Computed volume per atom and density, crystals that contain beryllium

Entries: 11 crystals that contain beryllium. Columns: volume per atom and density, as calculated with r2SCAN in VASP 6.6.1. Unlike the other columns, the mean atomic mass needs no calculation: the formula fixes it.

| crystal | structure | volume per atom (Å³) | mean atomic mass (u) | density (g/cm³) |
|---|---|---|---|---|
| MgBe2N2 | P-3m1 | 7.6 | 14 | 3.1 |
| HfBe2 | P6/mmm | 13.0 | 66 | 8.3 |
| Be8S7O | Imm2 | 14.0 | 20 | 2.3 |
| Ti3BeGa2 | P-3m1 | 14.7 | 49 | 5.5 |
| Zn3Be2HgS6 | P3m1 | 18.8 | 51 | 4.5 |
| BeAg2GeS4 | I-42m | 19.7 | 53 | 4.5 |
| Be4TeS7 | F-43m | 19.8 | 32 | 2.7 |
| BeCu2SnSe4 | I-42m | 21.5 | 71 | 5.5 |
| Be2SiSnSbAs3 | P1 | 22.0 | 64 | 4.8 |
| Be2Hg3Se4S | I-4m2 | 23.4 | 97 | 6.9 |
| BeCdSn2As4 | I-42m | 25.1 | 82 | 5.5 |

As a rule, though not without exceptions, a crystal with a higher density also has a higher mean atomic mass. The comparison between HfBe2 and BeCdSn2As4 breaks the pattern. The density is 8.3 g/cm³ for HfBe2 and 5.5 g/cm³ for BeCdSn2As4, but the mean atomic mass of HfBe2, 66 u, is lower than the 82 u found for BeCdSn2As4.

Volume per atom: 25.1 Å³ for BeCdSn2As4, 13.0 Å³ for HfBe2. This alone explains why BeCdSn2As4 is the less dense crystal even with heavier atoms, since density is mean atomic mass over volume per atom. The density spans 2.3 g/cm³ (Be8S7O) to 8.3 g/cm³ (HfBe2).